**A table of maximum lasting d-shell moment and maximum instantaneous d-shell moment for crystals that contain tin**

Below are 7 crystals that contain tin with their maximum lasting d-shell moment and maximum instantaneous d-shell moment, calculated with PBEsol+DMFT using w2dynamics. All structures had been relaxed with r2SCAN+rVV10 before these calculations. The DMFT results are for the paramagnetic state at 600 K. The mean atomic mass comes straight from the formula, not from the calculations.

```
crystal    structure  mean atomic mass (u)  max. lasting moment of a d shell (μB)  max. instantaneous moment of a d shell (μB)
TiSnS4          P2/m                 49.14                                  0.043                                        1.407
NbSnSe2S2      P-3m1                 72.28                                  0.213                                        1.712
MoSnTe4        P-6m2                120.84                                  0.063                                        1.803
MoSnS4          P2/m                 57.15                                  0.441                                        1.869
VSnSe4          C2/m                 80.92                                  1.012                                        2.015
MnSnSe4         C2/m                 81.59                                  3.220                                        3.444
VMnSn2Se8        P-1                 81.26                                  3.269                                        3.487
```

The maximum instantaneous d-shell moment is largest for VMnSn2Se8 (3.487 μB) and smallest for TiSnS4 (1.407 μB). Crystals with a larger maximum instantaneous d-shell moment tend to have a larger maximum lasting d-shell moment as well.

MoSnTe4 and NbSnSe2S2 are an exception. MoSnTe4 has a larger maximum instantaneous d-shell moment than NbSnSe2S2 (1.803 μB and 1.712 μB), but a smaller maximum lasting d-shell moment (0.063 μB and 0.213 μB). In the table, 3 crystals contain sulfur. Their mean maximum instantaneous d-shell moment is 1.663 μB, compared with 2.687 μB for the rest.